The table lists the band gap and mean nearest-neighbour distance of 10 films that contain indium. The values were calculated with PBE in Quantum ESPRESSO.

| crystal | crystal structure | film | band gap (eV) | mean nearest-neighbour distance (Å) |
|---|---|---|---|---|
| Ga3InO6(100) | – | 12 Å, In at the surface | 2.061 | 1.8994 |
| GaIn5P6(10-10) | P31m | 6.2 Å | 1.233 | 2.4963 |
| In2Se3(100) | Imm2 | 4.2 Å | 1.757 | 2.5377 |
| In3SbP2(100) | I-4m2 | 4.4 Å | 1.012 | 2.5655 |
| In2AsP(110) | – | 8 Å, As at the surface | 1.055 | 2.5751 |
| TiIn(11-20) | WC type | 7.7 Å | 0.000 | 2.8223 |
| InAg3(100) | I4/mmm | 8.4 Å | 0.000 | 2.9285 |
| Nb2In5(111) | – | 8 Å, Nb at the surface | 0.000 | 2.9434 |
| InAgSn(010) | Cm | 10.6 Å | 0.000 | 2.9999 |
| InSb(10-11) | – | 12 Å, Sb at the surface | 0.000 | 3.2421 |

The mean nearest-neighbour distance ranges from 1.8994 Å for Ga3InO6(100) to 3.2421 Å for InSb(10-11). The mean nearest-neighbour distance and the band gap tend to move in opposite directions. A larger mean nearest-neighbour distance usually goes with a smaller band gap. Compare In2Se3(100) and GaIn5P6(10-10). The mean nearest-neighbour distance is 2.5377 Å for In2Se3(100) and 2.4963 Å for GaIn5P6(10-10). The band gap is 1.757 eV for In2Se3(100) and 1.233 eV for GaIn5P6(10-10). So In2Se3(100) has the larger mean nearest-neighbour distance but the larger band gap.